A table of minimum direct gaps for crystals that contain niobium

This table brings together 12 crystals that contain niobium and their minimum direct gaps. The numbers come from HSEsol calculations run in VASP 6.6.1. The atomic positions and cell shapes were relaxed in advance, using PBE. Keep in mind that the mean atomic mass column is taken from the formula, not from the calculations.

| crystal | structure | minimum direct gap (eV) | mean atomic mass (u) |
|---|---|---|---|
| Ba2LaNbO6 | Fm-3m | 4.4 | 60.2 |
| Ba2ScNbO6 | Fm-3m | 4.1 | 50.9 |
| ScNbPb2O6 | Amm2 | 3.8 | 64.8 |
| ScNbO4 | P-4m2 | 3.4 | 33.6 |
| NbAlO4 | P-4m2 | 3.4 | 30.6 |
| TaNbO5 | Imma | 3.3 | 50.6 |
| TaNb2VO10 | Pm | 3.1 | 41.3 |
| TaNb2VO10 | P1 | 2.9 | 41.3 |
| NbTl3Se4 | I-43m | 2.8 | 127.7 |
| ScNbN2O | Cmmm | 2.6 | 36.4 |
| Na4NbSbAs4 | I222 | 1.8 | 60.6 |
| NbN | I4_1md | 1.1 | 53.5 |

Of all the crystals in the table, Ba2LaNbO6 has the largest minimum direct gap at 4.4 eV, while NbN has the smallest minimum direct gap at 1.1 eV. In this table, the mean atomic mass and the minimum direct gap show no clear relation to each other. On average, the minimum direct gap is 3.4 eV for the 9 crystals that contain oxygen and 1.9 eV for the rest.